## Crystals that contain beryllium: shear modulus, formation energy and Poisson's ratio

The table lists the shear modulus, formation energy and Poisson's ratio of 13 crystals that contain beryllium, calculated with PET-MAD-S 1.6 in UPET.

```
crystal,structure,shear modulus (GPa),formation energy (eV/atom),Poisson's ratio
Be2SiSnSbAs3,P1,45,-0.1713,0.2234
Be6TeS5,Cm,61,-1.0688,0.2247
BeSnP2,I-42d,49,-0.2940,0.2295
Be2SiSnSb3As,P1,38,-0.0378,0.2352
BeInN,P2_1/c,43,-0.4718,0.2375
ZnBeGeSnP4,Aem2,47,-0.2510,0.2375
ZnBeSn2As4,I-4,37,-0.2559,0.2435
BeGeTeC,I2_12_12_1,54,0.3780,0.2590
Zn2BeS3,Imm2,44,-1.0960,0.2694
NaBeAs,half-Heusler,30,-0.2185,0.2950
MgBeCd2Te4,P3m1,15,-0.6154,0.3361
BeAgN,P2_1/c,38,-0.2514,0.3392
BeCuN,P2_1/c,48,-0.4507,0.3509
```

The highest formation energy belongs to BeGeTeC (0.3780 eV/atom), the lowest formation energy to Zn2BeS3 (-1.0960 eV/atom). The formation energy shows no clear dependence on the Poisson's ratio in these data. Be2SiSnSbAs3 and Be6TeS5 have nearly the same Poisson's ratio (0.2234 and 0.2247) but clearly different formation energy (-0.1713 eV/atom and -1.0688 eV/atom).